# A table of density and mean nearest-neighbour distance for crystals of space group P31m

In this section we turn to 7 crystals of space group P31m, whose density and mean nearest-neighbour distance were calculated with PET-MAD-S 1.6 using UPET and are set out in the table below. The mean atomic mass in the table is not a result of the calculations but follows directly from the chemical formula.

```
crystal      mean atomic mass (u)  density (g/cm³)  mean nearest-neighbour distance (Å)
Al5GaSb6                    77.93              4.4                               2.6711
Ga5InAs6                    76.08              5.3                               2.4694
Al3Ga2InAs6                 65.40              4.6                               2.4703
Al5GaAs6                    54.51              3.9                               2.4572
ScAl2In3N6                  43.95              5.4                               1.9874
Al5GaP6                     32.54              2.6                               2.3676
Al5GaN6                     24.06              3.8                               1.8930
```

The mean nearest-neighbour distance and the mean atomic mass tend to go together: where the mean nearest-neighbour distance is larger, the mean atomic mass is mostly higher as well. A departure from this tendency is seen for Al3Ga2InAs6 and Ga5InAs6. Of the two, Al3Ga2InAs6 has the larger mean nearest-neighbour distance, 2.4703 Å compared with 2.4694 Å, whereas its mean atomic mass, 65.40 u, is lower than the 76.08 u of Ga5InAs6. A similar mean nearest-neighbour distance does not imply a similar mean atomic mass, as Ga5InAs6 and Al5GaAs6 show: their mean nearest-neighbour distances of 2.4694 Å and 2.4572 Å nearly coincide, while their mean atomic masses are 76.08 u and 54.51 u. Among these crystals the mean nearest-neighbour distance is largest for Al5GaSb6, at 2.6711 Å, and smallest for Al5GaN6, at 1.8930 Å.